For 9 films that contain nitrogen, I calculated the electron affinity, band gap and ionisation energy with rev-vdW-DF2 in CP2K 2026.2, and the results are in the table below. For the geometries, I used structures relaxed with PBEsol.

```
crystal          crystal structure    film  electron affinity (eV)  band gap (eV)  ionisation energy (eV)
CsCSN(100)                    Pnma   4.0 Å                     1.8           3.91                    5.67
Si3N4(0001)                 P6_3/m   5.8 Å                     4.1           2.29                    6.36
MgSiN2(110)                  I-42d   6.5 Å                     3.2           2.29                    5.49
TaNO(001)                     C2/m   6.4 Å                     4.3           1.96                    6.25
ScAlN2(010)                     Cm  15.4 Å                     2.3           1.88                    4.15
CaScTlN2(11-20)                R3m   6.8 Å                     2.7           1.26                    3.94
InAlN2(110)                  I-42d   6.6 Å                     4.5           0.97                    5.44
MgSnN2(11-20)                 P3m1   6.8 Å                     4.9           0.50                    5.44
Sc2InN3(10-10)               P-3m1  11.2 Å                     3.7           0.20                    3.94
```

Where the ionisation energy is higher, the band gap tends to be larger too. Compare MgSnN2(11-20) with CaScTlN2(11-20). The ionisation energy of MgSnN2(11-20) is higher (5.44 eV against 3.94 eV), and still its band gap of 0.50 eV is smaller than that of CaScTlN2(11-20), which is 1.26 eV. Although MgSiN2(110) and MgSnN2(11-20) are nearly matched in ionisation energy (5.49 eV and 5.44 eV), their band gap is quite different, 2.29 eV for MgSiN2(110) and 0.50 eV for MgSnN2(11-20). The 3 crystals that contain scandium have a mean ionisation energy of 4.01 eV, and the others one of 5.78 eV.